# Refractive index at 193 nm, refractive index at 589 nm and extinction coefficient at 193 nm for crystals that contain silicon: calculated values

The following table holds calculated values of the refractive index at 193 nm, refractive index at 589 nm and extinction coefficient at 193 nm for 9 crystals that contain silicon. The calculations were done with r2SCAN (shifted to the HSE06 gap) in VASP 6.6.1. The mean atomic mass in the table was not calculated but follows from the formula of each crystal.

<table>
<tr><th>crystal</th><th>structure</th><th>refractive index at 193 nm</th><th>refractive index at 589 nm</th><th>extinction coefficient at 193 nm</th><th>mean atomic mass (u)</th></tr>
<tr><td>MoSi2</td><td>P6_222</td><td>3.1</td><td>6.087</td><td>3.788</td><td>51</td></tr>
<tr><td>WSi2</td><td>P6_222</td><td>2.8</td><td>5.852</td><td>3.790</td><td>80</td></tr>
<tr><td>CdSiAs2</td><td>I-42d</td><td>1.7</td><td>3.876</td><td>2.555</td><td>73</td></tr>
<tr><td>CdSiP2</td><td>P-4m2</td><td>2.3</td><td>3.140</td><td>2.785</td><td>51</td></tr>
<tr><td>Ca12Si3SnO4</td><td>Im-3m</td><td>1.0</td><td>2.925</td><td>1.513</td><td>37</td></tr>
<tr><td>Si2PN3</td><td>P2_1</td><td>3.0</td><td>2.635</td><td>1.359</td><td>22</td></tr>
<tr><td>CaAgAuSiS4</td><td>C2</td><td>2.4</td><td>2.551</td><td>1.477</td><td>63</td></tr>
<tr><td>Ca2AgAu3Si2S8</td><td>P2</td><td>2.4</td><td>2.542</td><td>1.437</td><td>68</td></tr>
<tr><td>Sr2SiGeO6</td><td>P4/mmm</td><td>2.0</td><td>1.922</td><td>0.184</td><td>37</td></tr>
</table>

Where the extinction coefficient at 193 nm is higher, the refractive index at 589 nm is mostly higher too. An exception is seen with WSi2 and MoSi2: WSi2 has the higher extinction coefficient at 193 nm (3.790 against 3.788), yet its refractive index at 589 nm (5.852) is lower than that of MoSi2 (6.087). The extinction coefficient at 193 nm ranges from 0.184 for Sr2SiGeO6 to 3.790 for WSi2. It should be kept in mind that these calculations do not establish whether every crystal listed can be made. Some are known only on paper.